For 8 point defects in crystals that contain sulfur, the distance to the site's neighbours, maximum atomic spin moment and density of states near the Fermi level were calculated in VASP with rev-vdW-DF2, and the table collects the results.

| crystal | crystal structure | defect | mean distance to neighbours (Å) | max. spin moment of an atom (μB) | DOS within 0.4 eV of the Fermi level (states/eV per atom) |
|---|---|---|---|---|---|
| Pt2Se3S | Pm | Cr-doped, cell of 24 atoms | 2.4754 | 2.7 | 0.22 |
| HfWSe2S2 | P3m1 | Cr-doped, cell of 24 atoms | 2.4552 | 2.1 | 0.21 |
| Pt3SeS5 | P3m1 | 16.7% Fe | 2.3327 | 1.4 | 0.30 |
| ZrPtSe2S2 | P3m1 | V-doped, cell of 24 atoms | 2.5043 | 1.3 | 0.26 |
| VPtS4 | P-3m1 | Sb-doped, cell of 24 atoms | 2.5189 | 1.2 | 0.55 |
| HfVS4 | P-3m1 | Nb-doped, cell of 24 atoms | 2.4760 | 1.2 | 0.37 |
| ZrVSe2S2 | P-3m1 | 25% As | 2.4967 | 1.1 | 0.46 |
| VMoS4 | P-6m2 | Sb-doped, cell of 24 atoms | 2.5536 | 0.0 | 0.38 |

Crystals with a higher density of states near the Fermi level mostly had a smaller maximum atomic spin moment. This did not hold for Sb-doped VPtS4 and Sb-doped VMoS4. Sb-doped VPtS4 had a higher density of states near the Fermi level (0.55 states/eV per atom, against 0.38 states/eV per atom for Sb-doped VMoS4), and yet its maximum atomic spin moment was larger: 1.2 μB against 0.0 μB. Of all entries, the density of states near the Fermi level was highest for Sb-doped VPtS4 (0.55 states/eV per atom) and lowest for Cr-doped HfWSe2S2 (0.21 states/eV per atom). Across the table, the 4 crystals that contain vanadium had a mean density of states near the Fermi level of 0.44 states/eV per atom, and the others one of 0.25 states/eV per atom.